**Volume per atom, minimum optical phonon frequency, maximum zone-centre phonon frequency without LO shift and band gap of crystals that contain zinc**

Using Quantum ESPRESSO 7.5 and PBEsol, the volume per atom, minimum optical phonon frequency, maximum zone-centre phonon frequency without LO shift and band gap were calculated for 6 crystals that contain zinc, as listed in the table below.

| crystal | structure | volume per atom (Å³) | min. optical phonon at Γ (cm⁻¹) | max. phonon at Γ, no LO shift (cm⁻¹) | band gap (eV) |
|---|---|---|---|---|---|
| MgZn2O3 | I4/mmm | 9.6 | 126.3 | 513 | 1.539 |
| ZrZn2 | cubic Laves | 16.0 | 105.5 | 279 | 0.000 |
| ZnAu | Fd-3m | 15.6 | 101.4 | 146 | 0.000 |
| ZnBeSe2 | P3m1 | 19.6 | 71.0 | 507 | 2.196 |
| Zn2Cd3TeS4 | I-4m2 | 24.0 | 27.2 | 292 | 0.329 |
| ZnAgN | half-Heusler | 13.1 | -212.4 | 141 | 0.000 |

The band gap mostly rises along with the maximum zone-centre phonon frequency without LO shift. MgZn2O3 does not fit this tendency. Its maximum zone-centre phonon frequency without LO shift is higher than that of ZnBeSe2 (513 cm⁻¹ against 507 cm⁻¹), yet its band gap is smaller (1.539 eV against 2.196 eV).

As a rule, PBEsol gives band gaps that are somewhat smaller than the measured ones. A quick guide to reading the table: any frequency listed with a minus sign is really imaginary, and an imaginary frequency tells us the structure isn't stable in this form.